**Calculated maximum atomic spin moment and density of states near the Fermi level of point defects in crystals that contain oxygen**

Below, 7 point defects in crystals that contain oxygen are compared by their maximum atomic spin moment and density of states near the Fermi level, each calculated with LAK as implemented in VASP. We used crystal structures relaxed earlier with PBEsol.

| crystal | crystal structure | defect | max. spin moment of an atom (μB) | DOS within 0.4 eV of the Fermi level (states/eV per atom) |
|---|---|---|---|---|
| MnO2 | P4_2/mnm | Mn vacancy, cell of 23 atoms | 2.68 | 0.445 |
| VO2 | P4_2/mnm | O vacancy, cell of 23 atoms | 1.43 | 0.344 |
| CrO2 | P4_2/mnm | Cr vacancy, cell of 23 atoms | 2.19 | 0.305 |
| Sr2TiRuO6 | I4/m | 8.33% F | 1.32 | 0.192 |
| HfTiV2O8 | Pm | 12.5% Cl | 1.65 | 0.119 |
| Ba2TaFeO6 | P4/mmm | 16.7% N | 3.45 | 0.093 |
| Sr2HfRuO6 | I4/m | 16.7% N | 1.77 | 0.080 |

The highest density of states near the Fermi level in the table belongs to the Mn vacancy in MnO2 (0.445 states/eV per atom), and the lowest to Sr2HfRuO6 with 16.7% N (0.080 states/eV per atom). Within this table, the maximum atomic spin moment and the density of states near the Fermi level show no clear relation to each other.